Crystals of space group Pm: volume per atom and minimum direct gap

For 12 crystals of space group Pm, we calculated the volume per atom and minimum direct gap with r2SCAN+D3(BJ)-ATM, using the unnamed plane-wave code, and collect the results here.

| crystal | volume per atom (Å³) | minimum direct gap (eV) |
|---|---|---|
| ZrTiS6 | 19.84 | 0.9 |
| Ga3InN4 | 12.28 | 1.4 |
| Al3GaSb2AsP | 24.93 | 1.2 |
| HfSi2GeO8 | 9.26 | 2.5 |
| GaIn3Sb2AsP | 28.99 | 0.2 |
| K2TaNbO6 | 12.76 | 2.7 |
| Si2GeSnO8 | 9.14 | 3.3 |
| SiGe5N8 | 11.92 | 3.1 |
| W4Te3Se5 | 22.83 | 1.1 |
| ZrHfSn2S8 | 23.15 | 1.6 |
| Mo4Te3Se5 | 22.77 | 1.1 |
| WSeS | 19.51 | 1.3 |

On the whole, entries whose minimum direct gap is larger show a smaller volume per atom. Compare Al3GaSb2AsP and ZrTiS6: Al3GaSb2AsP has the larger minimum direct gap, 1.2 eV against 0.9 eV, yet its volume per atom of 24.93 Å³ is larger than the 19.84 Å³ found for ZrTiS6. In this set, the volume per atom is largest for GaIn3Sb2AsP (28.99 Å³) and smallest for Si2GeSnO8 (9.14 Å³). Averaged over the 3 entries that contain germanium, the volume per atom is 10.11 Å³. For the rest it is 20.78 Å³.

Calculations of this kind do not show whether all of these crystals can be made, and some exist only on paper.